Computed Poisson's ratio and Debye temperature of crystals that contain silicon

We calculated the Poisson's ratio and Debye temperature of 15 crystals that contain silicon. The method was MACE-MPA-0, and the program was MACE 0.3.16. The results are in the table.

| crystal | structure | Poisson's ratio | elastic Debye temperature (K) |
|---|---|---|---|
| Mg2MoSiO7 | Cm | 0.293 | 542.22 |
| Ni3RuSi8 | R-3m | 0.395 | 374.17 |
| MoSi2 | P6_222 | 0.228 | 730.70 |
| AlPd2Si2 | P-3m1 | 0.434 | 223.39 |
| TiVSi4 | P2/c | 0.216 | 705.00 |
| TiTaSi2 | P-6m2 | 0.374 | 283.03 |
| In2Si3O9 | P6_3/mcm | 0.349 | 463.05 |
| HfSi3PbO9 | P-6c2 | 0.291 | 420.35 |
| TaWSi2Ge2 | Amm2 | 0.218 | 473.69 |
| Ti4Pt4Si3Ge | P-43m | 0.343 | 335.76 |
| Ti4Pt4SiGe3 | P-43m | 0.346 | 314.23 |
| Ti3Ni3SiGe2 | P-6 | 0.294 | 463.56 |
| LaMgSi | I4_1md | 0.267 | 314.15 |
| Si4GeSn2PbO16 | Cm | 0.259 | 655.35 |
| Ta10Si3Ge3 | Fmm2 | 0.282 | 403.27 |

We saw a tendency in the table. Where the Poisson's ratio was higher, the Debye temperature was mostly lower. An exception appeared with In2Si3O9. Its Poisson's ratio of 0.349 exceeded the 0.267 of LaMgSi. Its Debye temperature of 463.05 K was nonetheless higher than that of LaMgSi, which was 314.15 K. Likewise, Ti3Ni3SiGe2 did not follow the pattern when set against Ta10Si3Ge3. Its Poisson's ratio was higher: 0.294 compared with 0.282. Its Debye temperature was nevertheless higher: 463.56 K compared with 403.27 K. A similar Poisson's ratio did not mean a similar Debye temperature. TiVSi4 and TaWSi2Ge2 had Poisson's ratio values of 0.216 and 0.218, but Debye temperature values of 705.00 K and 473.69 K. Of all the crystals, MoSi2 reached the highest Debye temperature: 730.70 K. AlPd2Si2 had the lowest Debye temperature: 223.39 K.